# Crystals of space group I-4m2: calculated net spin moments per atom

The table lists the net spin moments per atom of 10 crystals of space group I-4m2, calculated with r2SCAN in VASP 6.6.1. The geometries used here come from an earlier relaxation with PBE+U. The mean atomic mass is fixed by the formula of each crystal.

```
crystal     mean atomic mass (u)  net moment per atom (μB)
Ba4Co6WO16                 49.73                     0.518
LaV2BiO8                   48.15                     0.001
YV2BiO8                    43.98                     0.000
Fe5HgO8                    43.41                     0.299
LaV2SbO8                   40.88                     0.000
TiFe4SnO8                  37.00                     0.000
V4FeCoO8                   31.90                     0.084
MgFeCo4O8                  31.71                     0.286
MgV4FeO8                   29.42                     0.309
Li4CoF7                    18.31                     0.000
```

The net spin moment per atom and the mean atomic mass appear unrelated across these crystals.